The table below gives the transverse speed of sound, elastic constant C12 and Young's modulus of 14 crystals of three elements, as calculated with PBEsol in the unnamed plane-wave code.

```
crystal    structure  transverse speed of sound (km/s)  C12 (GPa)  Young's modulus (GPa)
TiNbMo2        F-43m                             2.600      151.5                 162.13
InAuPd2        P-3m1                             1.576      124.2                  90.42
HgZnTe2       P6_3mc                             1.581       35.0                  46.18
BiVO4         P4/nbm                             2.559       93.8                 126.41
HfCdN2          P3m1                             2.506      113.1                 166.79
Zn6TeSe5        P3m1                             2.233       46.3                  70.94
In7Sb3As4        R3m                             1.983       34.9                  57.73
CdSn4Se5        I4/m                             1.999       40.0                  66.12
Ni5GeAs       P4/mmm                             2.734      135.0                 178.84
Ta2Al5Ag      P4/mmm                             3.093      130.7                 189.02
TaSN          P4/nmm                             2.757      204.1                 204.79
ScGaO3           R-3                             4.013      174.5                 216.82
Ga2InAs3       I-4m2                             2.550       25.9                  89.21
RbPF6            R-3                             1.447        6.6                  17.30
```

The highest elastic constant C12 in the table is found for TaSN (204.1 GPa), and the lowest for RbPF6 (6.6 GPa). A tendency can be seen for the Young's modulus to be higher where the elastic constant C12 is higher. This does not hold for TiNbMo2 and Ta2Al5Ag. The elastic constant C12 of TiNbMo2 is higher (151.5 GPa against 130.7 GPa), but its Young's modulus is lower, at 162.13 GPa against 189.02 GPa. Likewise, HgZnTe2 does not follow the tendency when set beside Ga2InAs3. At 35.0 GPa, its elastic constant C12 is higher than the 25.9 GPa of Ga2InAs3, while its Young's modulus (46.18 GPa) is lower than that of Ga2InAs3 (89.21 GPa).